For 9 crystals that contain oxygen I calculated the band gap and mean nearest-neighbour distance with rev-vdW-DF2, using VASP, and collected the results below.

```
crystal           band gap (eV)  mean nearest-neighbour distance (Å)
H2SeO3 (P1)                4.18                                1.227
LaTaPb2O6 (Pmm2)           1.78                                2.097
BaSn3O4 (Cm)               0.82                                2.186
MgSn3O4 (Pmm2)             0.63                                2.114
Ga2SeSO (P-6m2)            0.00                                2.319
MoO2 (P4_2/mnm)            0.00                                1.961
GaAgO2 (R3m)               0.00                                1.949
In3Cu5O4 (Cm)              0.00                                1.935
SrSn2O3 (P4/nmm)           0.00                                2.264
```

Ga2SeSO has the largest mean nearest-neighbour distance in the table at 2.319 Å, and H2SeO3 the smallest at 1.227 Å. Within this table, knowing the band gap doesn't help much in guessing the mean nearest-neighbour distance.